Here we summarize LDA calculations in VASP of the gap between filled and empty levels, outward shift of the neighbours, defect formation energy and maximum shift of a host atom for 9 point defects in crystals that contain magnesium.

\begin{tabular}{lrrrrrr}
\hline
crystal & crystal structure & defect & gap between filled and empty levels (eV) & mean outward shift of neighbours (Å) & defect formation energy (eV) & max. shift of a host atom (Å) \\
\hline
MgZnF4 & Cmmm & Zn-on-Mg antisite, cell of 24 atoms & 4.35 & 0.035 & 3.959 & 0.06 \\
Mg2SiGeN4 & Pc & Si-on-Ge antisite, cell of 32 atoms & 3.64 & -0.092 & -2.462 & 0.10 \\
MgTe & zinc blende & Te vacancy, cell of 31 atoms & 1.82 & -0.408 & 1.801 & 0.41 \\
MgZnO2 & P3m1 & O vacancy (site 2 of 8), cell of 47 atoms & 1.81 & -0.241 & 4.343 & 0.34 \\
MgZn3O4 & P3m1 & O vacancy (site 4 of 4), cell of 31 atoms & 1.71 & -0.188 & 4.449 & 0.30 \\
MgZnCdHgTe4 & I-4 & Zn-on-Mg antisite, cell of 32 atoms & 0.63 & -0.122 & 0.912 & 0.12 \\
MgHgSe2 & P3m1 & Se-on-Hg antisite, cell of 36 atoms & 0.37 & 0.059 & 1.828 & 0.11 \\
Mg2SiSnN4 & I-4 & Mg-on-Si antisite, cell of 32 atoms & 0.00 & 0.251 & 5.991 & 0.25 \\
MgCdTe2 & P3m1 & Mg vacancy, cell of 35 atoms & 0.00 & -0.301 & 3.712 & 0.33 \\
\hline
\end{tabular}

The outward shift of the neighbours is largest for the Mg-on-Si antisite in Mg2SiSnN4, with 0.251 Å, and smallest for the Te vacancy in MgTe, with -0.408 Å. As a rule, the maximum shift of a host atom is smaller where the outward shift of the neighbours is larger, with some exceptions. The trend does not hold for the Mg-on-Si antisite in Mg2SiSnN4 and the Si-on-Ge antisite in Mg2SiGeN4. With 0.251 Å against -0.092 Å, the Mg-on-Si antisite in Mg2SiSnN4 has the larger outward shift of the neighbours, and still its maximum shift of a host atom, at 0.25 Å, is larger than that of the Si-on-Ge antisite in Mg2SiGeN4, at 0.10 Å. Taking only the 3 crystals that contain tellurium, the mean outward shift of the neighbours is -0.277 Å. The remaining crystals average -0.029 Å.